Each of the 13 point defects in crystals that contain gallium in the table has its gap between filled and empty levels, maximum shift of a host atom and outward shift of the neighbours from a calculation with rev-vdW-DF2, run in VASP 6.6.1.

| crystal | crystal structure | defect | gap between filled and empty levels (eV) | max. shift of a host atom (Å) | mean outward shift of neighbours (Å) |
|---|---|---|---|---|---|
| GaBS2 | P-6m2 | Ga-on-B antisite, cell of 32 atoms | 1.25 | 0.299 | 0.3 |
| GaInS2 | P6_3mc | In-on-Ga antisite, cell of 32 atoms | 0.90 | 0.201 | 0.1 |
| Ga4Se3S | P3m1 | S-on-Se antisite (site 4 of 6), cell of 48 atoms | 0.72 | 0.055 | -0.1 |
| Ga2In2Se3S | P3m1 | Se-on-S antisite, cell of 32 atoms | 0.48 | 0.036 | 0.0 |
| Ga3InS4 | P3m1 | S vacancy (site 4 of 4), cell of 31 atoms | 0.42 | 0.139 | -0.1 |
| Ga2SeS | P-6m2 | S vacancy, cell of 31 atoms | 0.34 | 0.130 | -0.1 |
| Ga8Te2Se3S3 | P1 | Te vacancy (site 2 of 2), cell of 31 atoms | 0.25 | 0.386 | -0.3 |
| GaInSe2 | P3m1 | Se vacancy (site 1 of 6), cell of 35 atoms | 0.23 | 0.294 | -0.3 |
| Ga2TeSe | P6_3mc | Te vacancy, cell of 31 atoms | 0.05 | 0.258 | -0.2 |
| GaIn3Se2S2 | R3m | S-on-Ga antisite, +2.4% biaxial strain in the (0001) plane, cell of 32 atoms | 0.00 | 0.526 | 0.2 |
| GaIn3Se4 | P3m1 | In vacancy (site 2 of 3), cell of 31 atoms | 0.00 | 1.686 | -0.4 |
| Ga2In2SbAs3 | P3m1 | In vacancy (next to 1 As and 3 Sb), cell of 31 atoms | 0.00 | 0.533 | -0.5 |
| Ga2NiS4 | C2/m | S vacancy (4-fold site), cell of 27 atoms | 0.00 | 1.347 | -0.3 |

The gap between filled and empty levels and the maximum shift of a host atom tend to move in opposite directions: a larger gap between filled and empty levels usually comes with a smaller maximum shift of a host atom. The tendency does not hold for the Ga-on-B antisite in GaBS2 and the S vacancy in Ga2SeS. The gap between filled and empty levels of the Ga-on-B antisite in GaBS2 is larger (1.25 eV against 0.34 eV), but its maximum shift of a host atom is larger (0.299 Å against 0.130 Å).